Each row of the table is one of 10 point defects in crystals that contain gallium, with its defect formation energy and gap between filled and empty levels as obtained from PBEsol calculations in Quantum ESPRESSO.

```json
[
  {"crystal": "Ga2AsP", "crystal structure": "P3m1", "defect": "As vacancy, cell of 35 atoms", "defect formation energy (eV)": 2.6, "gap between filled and empty levels (eV)": 0.00},
  {"crystal": "AlGa3In4N8", "crystal structure": "P-4", "defect": "N vacancy (next to 1 Al, 2 Ga and 1 In), cell of 31 atoms", "defect formation energy (eV)": 3.1, "gap between filled and empty levels (eV)": 0.00},
  {"crystal": "GaBO3", "crystal structure": "R-3c", "defect": "Ga vacancy, cell of 39 atoms", "defect formation energy (eV)": 10.2, "gap between filled and empty levels (eV)": 0.00},
  {"crystal": "Al5GaN6", "crystal structure": "P3m1", "defect": "Al vacancy (site 1 of 5), cell of 47 atoms", "defect formation energy (eV)": 9.2, "gap between filled and empty levels (eV)": 0.00},
  {"crystal": "GaIn3Sb3P", "crystal structure": "Amm2", "defect": "In-on-Ga antisite, cell of 32 atoms", "defect formation energy (eV)": 0.2, "gap between filled and empty levels (eV)": 0.00},
  {"crystal": "Ga6As5P", "crystal structure": "P3m1", "defect": "P-on-As antisite (site 1 of 5), cell of 36 atoms", "defect formation energy (eV)": -0.2, "gap between filled and empty levels (eV)": 0.57},
  {"crystal": "AlGaInP3", "crystal structure": "P3m1", "defect": "Al-on-Ga antisite (site 1 of 2), cell of 36 atoms", "defect formation energy (eV)": -0.4, "gap between filled and empty levels (eV)": 0.85},
  {"crystal": "AlGaIn2P4", "crystal structure": "P3m1", "defect": "Al-on-In antisite (site 1 of 2), cell of 32 atoms", "defect formation energy (eV)": -0.8, "gap between filled and empty levels (eV)": 0.86},
  {"crystal": "Al3GaIn2N6", "crystal structure": "Cm", "defect": "Ga-on-In antisite (site 1 of 2), cell of 36 atoms", "defect formation energy (eV)": -1.3, "gap between filled and empty levels (eV)": 1.62},
  {"crystal": "Zn2AlGa3O8", "crystal structure": "R-3m", "defect": "Al-on-Ga antisite, cell of 28 atoms", "defect formation energy (eV)": -2.9, "gap between filled and empty levels (eV)": 2.89}
]
```

In this table, a larger gap between filled and empty levels mostly goes along with a lower defect formation energy. The 6 crystals that contain aluminium have a mean gap between filled and empty levels of 1.04 eV, against 0.14 eV for the rest.